# The minimum optical phonon frequency and lattice parameter a of crystals of space group P4/nmm

For 14 crystals of space group P4/nmm, the minimum optical phonon frequency and lattice parameter a come from calculations with PBE+D3(BJ) in GPAW. The table collects them.

```
crystal,min. optical phonon at Γ (cm⁻¹),a (Å)
AgI,36,4.3912
CdO,-227,4.1863
BaBiS2F,-100,4.1384
PbO,81,4.0152
ZnO,-200,3.9764
SnPbO2,39,3.9145
BiClO,68,3.9015
ZrGeTe,96,3.8395
SnO,111,3.8222
CuBr,64,3.8169
CuCl,45,3.7561
CuSe,110,3.7164
HfSiTe,71,3.6515
FeS,255,3.5783
```

The minimum optical phonon frequency ranges from -227 cm⁻¹ for CdO to 255 cm⁻¹ for FeS. As a tendency, the lattice parameter a is smaller in crystals whose minimum optical phonon frequency is higher. PbO and CuCl break the tendency. With 81 cm⁻¹, PbO has a higher minimum optical phonon frequency than CuCl, which has 45 cm⁻¹. Yet the lattice parameter a of PbO, 4.0152 Å, is larger than that of CuCl, 3.7561 Å. Negative entries in the phonon table mark imaginary frequencies. Where one appears, the structure is not stable in this form.